### Point defects in crystals that contain nickel: distance to the site's neighbours and change in volume per atom

Below are 18 point defects in crystals that contain nickel. For each one the table gives the distance to the site's neighbours and change in volume per atom, as calculated with MACE-MPA-0 in MACE 0.3.16.

```
crystal	crystal structure	defect	mean distance to neighbours (Å)	change in volume (%)
LaNiO3	R-3c	H-doped, cell of 40 atoms	1.8636	-0.4
Zr2Ni	I4/mcm	Hf-doped, cell of 24 atoms	3.1626	-0.2
FeNi3	I4/mmm	12.5% Cu	2.5217	0.0
InFeNi6	P4/mmm	16.7% Co	2.6338	0.0
Fe3Co2Ni	P4/mmm	Cu-doped, cell of 24 atoms	2.5108	0.5
Al3NiPtRh	P4mm	Ge-doped, cell of 24 atoms	2.8142	0.6
FeCoNiPt	Pmmm	25% Au, −1% biaxial strain in the (001) plane	2.6268	0.7
Al4Ni3Cu	R-3m	25% Ga	2.6858	0.8
Co2NiMo2	I4/mmm	Ga-doped, cell of 25 atoms	2.6149	1.1
LaNi2As2	P4/nmm	Zn-doped, cell of 30 atoms	2.5600	1.1
Al2CoNi	P4/mmm	Ru-doped, cell of 32 atoms	2.5114	1.2
HfNi2	cubic Laves	Ir-doped, cell of 24 atoms	2.5266	1.3
Al3CoNi2	P-3m1	Ga-doped, cell of 36 atoms	2.6204	1.6
Ni3Pb2S2	R-3m	Zn-doped, cell of 28 atoms	2.3592	1.6
NiO	rock salt	Sb-doped, cell of 32 atoms	2.2388	3.3
La2MgNi2	P4/mbm	25% Zn	2.6845	4.1
CoNi4Si10	Immm	10% In	2.6844	4.4
Ni3Si	R-3m	16.7% Au, +1.2% biaxial strain in the (111) plane	2.5679	7.4
```

In this table, distance to the site's neighbours and change in volume per atom show no clear relation to each other. The table spans change in volume per atom values from -0.4 % for H-doped LaNiO3 up to 7.4 % for Ni3Si with 16.7% Au.